The table lists the formation energy and density of states near the Fermi level of 18 crystals of space group Pmn2_1. All values were calculated with PBE in CP2K.

\begin{tabular}{lrr}
\hline
crystal & formation energy (eV/atom) & DOS within 0.2 eV of the Fermi level (states/eV per atom) \\
\hline
IrTeSe & -0.1402 & 0.82 \\
TiRuSi2 & -0.5634 & 0.64 \\
Ru2TeC & 0.3409 & 0.58 \\
Ta2SiPb & 0.3930 & 0.51 \\
TiMoSi2 & -0.4960 & 0.51 \\
ZrTaSiGe & -0.3412 & 0.44 \\
ZrPtGe2 & -0.5602 & 0.40 \\
AuRuGe2 & -0.0618 & 0.35 \\
CoPdSi2 & -0.4280 & 0.34 \\
AuIrGe2 & -0.0653 & 0.34 \\
IrRuSi2 & -0.6240 & 0.33 \\
AuRhGe2 & -0.2151 & 0.31 \\
PdPtGe2 & -0.4377 & 0.28 \\
CoPtSiGe & -0.4187 & 0.24 \\
NiIrGe2 & -0.2915 & 0.20 \\
PdIrSi2 & -0.5927 & 0.18 \\
Al2AsN & -0.7047 & 0.08 \\
Si3C & 0.1475 & 0.06 \\
\hline
\end{tabular}

The formation energy ranges from -0.7047 eV/atom for Al2AsN to 0.3930 eV/atom for Ta2SiPb. In this set, the density of states near the Fermi level does not follow the formation energy in any clear way.